Using PBE in VASP, outward shift of the neighbours and maximum shift of a host atom were calculated for 18 point defects in crystals that contain antimony, and the table gives the results.

| crystal | crystal structure | defect | mean outward shift of neighbours (Å) | max. shift of a host atom (Å) |
|---|---|---|---|---|
| Sb2Te3 | – | Te vacancy (3-fold site), sheet, cell of 34 atoms | −0.07 | 0.101 |
| In2SbAs | P3m1 | Sb-on-As antisite, cell of 36 atoms | 0.13 | 0.143 |
| Hf2CuSb3 | P-4m2 | Sb vacancy (8-fold site), cell of 23 atoms | −0.02 | 0.090 |
| AlInSbP | R3m | P vacancy, cell of 27 atoms | −0.27 | 0.543 |
| Cs3Sb2Cl9 | P321 | Cs vacancy (site 2 of 2), cell of 27 atoms | −0.01 | 0.138 |
| Al4GaInSb6 | P3m1 | In-on-Sb antisite (site 1 of 6), cell of 36 atoms | −0.02 | 0.059 |
| GaSb | I-4m2 | Sb-on-Ga antisite, cell of 32 atoms | 0.12 | 0.279 |
| In4SbAsP2 | R3m | P vacancy (site 1 of 2), cell of 31 atoms | −0.30 | 1.250 |
| ScSb | rock salt | Sb vacancy, cell of 31 atoms | 0.05 | 0.046 |
| Ga4InSb5 | R3m | Ga-on-Sb antisite (site 5 of 5), cell of 30 atoms | −0.19 | 0.240 |
| Ga2SbP | P-4m2 | Sb vacancy, cell of 31 atoms | −0.46 | 0.673 |
| Fe2NiPdSb12 | P-1 | Fe vacancy (site 2 of 2), cell of 31 atoms | −0.01 | 0.089 |
| Al2Ga4SbAs5 | P3m1 | As vacancy (site 1 of 5), cell of 35 atoms | −0.27 | 0.365 |
| InSb | zinc blende | Sb vacancy, cell of 31 atoms | −0.10 | 0.710 |
| Ga2InSb3 | Imm2 | Ga vacancy, cell of 29 atoms | −0.32 | 0.346 |
| LuScBiSb | R3m | Lu vacancy, cell of 27 atoms | −0.06 | 0.105 |
| GaInSbP | Pmm2 | P-on-In antisite, −1.6% biaxial strain in the (001) plane, cell of 32 atoms | −0.14 | 0.203 |
| Al4Sb2AsP | R3m | Al vacancy (next to 1 As and 3 Sb), cell of 31 atoms | −0.28 | 0.339 |

At the top of the range, the Sb-on-As antisite in In2SbAs reaches an outward shift of the neighbours of 0.13 Å. At the bottom stands the Sb vacancy in Ga2SbP with −0.46 Å. In most cases, the outward shift of the neighbours is smaller where the maximum shift of a host atom is larger.

Compare the Sb-on-Ga antisite in GaSb with the Te vacancy in Sb2Te3: the Sb-on-Ga antisite in GaSb has the larger maximum shift of a host atom, 0.279 Å against 0.101 Å, and still its outward shift of the neighbours (0.12 Å) is larger than that of the Te vacancy in Sb2Te3 (−0.07 Å). Taking the 5 crystals that contain phosphorus as one group, their mean outward shift of the neighbours is −0.29 Å, against −0.06 Å for the rest.